### Table of crystals that contain calcium with volume per atom, density of states near the Fermi level, band gap and density

Here we collect volume per atom, density of states near the Fermi level, band gap and density of 15 crystals that contain calcium, each value calculated with r2SCAN using the unnamed plane-wave code.

| crystal | structure | volume per atom (Å³) | DOS within 0.2 eV of the Fermi level (states/eV per atom) | band gap (eV) | density (g/cm³) |
|---|---|---|---|---|---|
| Ca2Ni2O5 | P4/mmm | 11.0 | 0.409 | 0.00 | 4.64 |
| CaAl2Si2 | P-3m1 | 21.1 | 0.091 | 0.00 | 2.37 |
| CaZn2 | P6/mmm | 21.5 | 0.619 | 0.00 | 4.40 |
| CaRu2P2 | I4/mmm | 16.1 | 0.255 | 0.00 | 6.26 |
| CaGa2 | P6_3/mmc | 21.0 | 0.090 | 0.00 | 4.73 |
| Ca6AuSiN2 | Fm-3m | 22.1 | 0.575 | 0.00 | 3.71 |
| Ca2LiOsO6 | Fm-3m | 11.1 | 0.414 | 0.00 | 5.58 |
| CaY6Ag | P-6m2 | 31.2 | 1.793 | 0.00 | 4.53 |
| CaCo2Si2 | I4/mmm | 14.8 | 0.353 | 0.00 | 4.82 |
| CaFe2P2 | I4/mmm | 14.3 | 0.365 | 0.00 | 4.95 |
| CaMg4Sc | F-43m | 25.6 | 0.721 | 0.00 | 1.97 |
| CaYMg4 | F-43m | 27.0 | 0.622 | 0.00 | 2.32 |
| CaCo2Ge2 | I4/mmm | 15.9 | 0.366 | 0.00 | 6.32 |
| BaCaNb2O6 | P4/mmm | 13.3 | 0.242 | 0.00 | 5.75 |
| CaZn5 | P6/mmm | 17.0 | 0.310 | 0.00 | 5.97 |

The table shows the volume per atom mostly running against the density: higher density, smaller volume per atom. CaRu2P2 and Ca2Ni2O5 do not fit the tendency. With the higher density (6.26 g/cm³ against 4.64 g/cm³), CaRu2P2 still has the larger volume per atom (16.1 Å³ against 11.0 Å³). Although the atoms of CaRu2P2 take up more room than those of Ca2Ni2O5, CaRu2P2 has the higher density. The reason is the mean atomic mass: 61 u for CaRu2P2 against 31 u for Ca2Ni2O5. Density is that mass divided by the volume per atom. For the volume per atom, CaY6Ag leads the table with 31.2 Å³, and Ca2Ni2O5 comes last with 11.0 Å³.